**Calculated volume per atom and band gap of crystals of space group I-4 that contain tellurium**

For 16 crystals of space group I-4 that contain tellurium, the volume per atom and band gap were computed with HSE06 using the unnamed code, and the results are given in the table. As a quantity determined by the formula, the mean atomic mass is not among the calculated results.

| crystal | mean atomic mass (u) | volume per atom (Å³) | band gap (eV) |
|---|---|---|---|
| LiAl2AgTe4 | 84.90 | 30.4 | 2.748 |
| MgGaInTe4 | 102.75 | 34.1 | 2.143 |
| LiAgB2Te4 | 80.85 | 23.6 | 2.074 |
| AlGaTe5 | 104.96 | 32.7 | 1.847 |
| GaInCdTe4 | 115.34 | 34.3 | 1.803 |
| AlGaCu2Te4 | 91.77 | 27.7 | 1.626 |
| NaGa2AgTe4 | 97.59 | 32.6 | 1.616 |
| GaInHgTe4 | 127.93 | 34.1 | 1.403 |
| MnCuAgSiTe4 | 95.60 | 29.3 | 1.310 |
| CdCuAgSiTe4 | 102.79 | 29.9 | 1.157 |
| ZnCuAgSiTe4 | 96.91 | 28.5 | 1.000 |
| AlGaCuAgTe4 | 97.32 | 29.2 | 0.958 |
| Lu4GeSnTe2 | 143.30 | 38.1 | 0.777 |
| CuAgHgSiTe4 | 113.81 | 29.9 | 0.708 |
| ZnCu2GeTe4 | 96.94 | 27.5 | 0.691 |
| CdCuAgGeTe4 | 108.36 | 30.6 | 0.617 |

There is a general tendency for the volume per atom to be larger when the mean atomic mass is higher. Compared with LiAl2AgTe4, AlGaCuAgTe4 has a higher mean atomic mass (97.32 u versus 84.90 u) but a smaller volume per atom (29.2 Å³ versus 30.4 Å³), contrary to the general pattern. Taken as a group, the 3 crystals that contain indium average 34.2 Å³ in volume per atom. The others average 30.0 Å³.